Formation energy, mean nearest-neighbour distance, band gap and density, computed for crystals of space group Cmmm that contain silicon

Below you'll find the formation energy, mean nearest-neighbour distance, band gap and density of 9 crystals of space group Cmmm that contain silicon. Everything was calculated in the unnamed code at the PBE level.

```
crystal    formation energy (eV/atom)  mean nearest-neighbour distance (Å)  band gap (eV)  density (g/cm³)
W3MoSi8                        −0.379                                 2.61          0.000             8.84
WMoSi4                         −0.419                                 2.61          0.000             7.96
LaCdNiSi                       −0.496                                 2.59          0.000             6.76
TiSi                           −0.532                                 2.64          0.000             4.32
SiGeSn2O8                      −1.759                                 1.88          1.142             6.05
Si3PbO8                        −1.955                                 1.83          1.530             6.10
SnSiO4                         −1.966                                 1.85          1.831             5.72
Zr2NbSiO8                      −2.855                                 1.92          0.000             5.20
Zr2HfSiO8                      −3.087                                 1.94          2.501             6.13
```

- Band gap and formation energy mostly pull in opposite directions in this table.
- SiGeSn2O8 and Zr2NbSiO8 don't follow the trend. The band gap of SiGeSn2O8 is 1.142 eV, that of Zr2NbSiO8 0.000 eV, yet SiGeSn2O8 has the higher formation energy: −1.759 eV/atom against −2.855 eV/atom.
- Averaged over the 5 crystals that contain oxygen, formation energy comes to −2.324 eV/atom. For all the others it's −0.457 eV/atom.
- The highest formation energy in the table belongs to W3MoSi8, at −0.379 eV/atom, and the lowest to Zr2HfSiO8, at −3.087 eV/atom.

Keep in mind that volumes from PBE are usually a little larger than measured ones, which makes the densities a little too low.